Calculated values of density and mean nearest-neighbour distance for crystals that contain barium

For 10 crystals that contain barium, the density and mean nearest-neighbour distance were calculated with SevenNet-l3i5, using SevenNet 0.13.0, and are given in the following table. The mean atomic mass given in the table is not a result of the calculations but follows directly from the chemical formula.

```
crystal,structure,density (g/cm³),mean atomic mass (u),mean nearest-neighbour distance (Å)
BaSn3Pb2O9,P4/mmm,8.157,70.1,2.240
BaSrHf2O6,Imm2,7.814,67.8,2.209
Ba2ScTaO6,Fm-3m,6.883,59.7,2.215
BaTi2PbO6,P4mm,6.629,53.6,2.057
Ba2ZrMnO6,P4/mmm,6.119,51.7,2.192
BaLaCuBO5,P4bm,5.943,47.8,1.870
Ba3ZrTi2O9,Pmm2,5.806,49.5,2.137
BaCaFe2O6,P4/mmm,5.242,38.5,2.111
BaCaTi2O6,P4/mmm,4.932,36.9,2.123
BaAlBO3F2,P-62c,4.274,32.6,1.746
```

The mean atomic mass and the density tend to rise together across the table. A counterexample is provided by Ba3ZrTi2O9 and BaLaCuBO5. The mean atomic mass is 49.5 u for Ba3ZrTi2O9 and 47.8 u for BaLaCuBO5, so that of Ba3ZrTi2O9 is higher. The density is 5.806 g/cm³ for Ba3ZrTi2O9 and 5.943 g/cm³ for BaLaCuBO5, so that of Ba3ZrTi2O9 is lower. Dividing the mean atomic mass of a crystal by its volume per atom gives its density. The factor 1.6605 converts u per Å³ into g/cm³.